## Formation energy and elastic constant C12 for a set of crystals of space group Fd-3m

We calculated the formation energy and elastic constant C12 of 6 crystals of space group Fd-3m with MACE-MPA-0+D3(BJ), using MACE 0.3.16. The results are given in the table.

| crystal | formation energy (eV/atom) | C12 (GPa) |
|---|---|---|
| CO2 | -0.44 | 232.4 |
| GeO2 | -1.67 | 91.9 |
| Ta2Zn2O7 | -2.33 | 85.1 |
| SnO2 | -1.34 | 61.8 |
| SiO2 | -2.96 | 128.4 |
| La2Si2O7 | -3.14 | 143.2 |

CO2 has the highest formation energy, at -0.44 eV/atom, and La2Si2O7 the lowest, at -3.14 eV/atom. Across the table, the formation energy does not predict the elastic constant C12 in any clear way.